Electron affinity, minimum direct gap and ionisation energy of films with (11-20) faces

The table gives calculated values of the electron affinity, minimum direct gap and ionisation energy for 13 films with (11-20) faces. The calculations were done in GPAW 26.7.0 with HSE06@PBE. Before these calculations, the crystal structures were relaxed with PBE, which is another method.

| crystal | crystal structure | film | electron affinity (eV) | minimum direct gap (eV) | ionisation energy (eV) |
|---|---|---|---|---|---|
| Ga2O3(11-20) | R-3 | 10.2 Å | 5.4 | 3.6 | 9.06 |
| AlGaO3(11-20) | R-3 | 9.9 Å | 4.5 | 3.9 | 8.41 |
| ZnO(11-20) | wurtzite | 9.9 Å | 4.7 | 2.9 | 7.60 |
| Zn2SeS(11-20) | R3m | 4.0 Å | 3.1 | 3.6 | 6.76 |
| MgBeO2(11-20) | P3m1 | 7.6 Å | 1.7 | 5.0 | 6.69 |
| AlBiO3(11-20) | R3c | 10.8 Å | 3.1 | 3.6 | 6.68 |
| ZnCdSe2(11-20) | R3m | 16.8 Å | 4.3 | 1.9 | 6.24 |
| ZnTe(11-20) | wurtzite | 4.3 Å | 2.7 | 3.5 | 6.16 |
| GaP(11-20) | wurtzite | 5.8 Å | 4.3 | 2.2 | 6.11 |
| BeTe(11-20) | wurtzite | 12.0 Å | 2.7 | 3.0 | 5.72 |
| SiGe(11-20) | wurtzite | 9.9 Å, H-capped | 3.0 | 2.3 | 4.97 |
| BaPbSeS(11-20) | R3m | 9.0 Å | 2.0 | 2.7 | 4.60 |
| Cs2O(11-20) | R-3m | 4.3 Å | 1.2 | 2.0 | 3.15 |

Looking at the minimum direct gap, the two ends of the range are MgBeO2(11-20) with 5.0 eV and ZnCdSe2(11-20) with 1.9 eV. Crystals with a higher ionisation energy mostly have a larger minimum direct gap as well, although this is a tendency and not a strict rule. ZnCdSe2(11-20) departs from this tendency: its ionisation energy is higher than that of BaPbSeS(11-20) (6.24 eV against 4.60 eV), yet its minimum direct gap is smaller (1.9 eV against 2.7 eV). ZnCdSe2(11-20) and ZnTe(11-20) are almost equal in ionisation energy, at 6.24 eV and 6.16 eV, yet they differ clearly in minimum direct gap, which is 1.9 eV for ZnCdSe2(11-20) and 3.5 eV for ZnTe(11-20).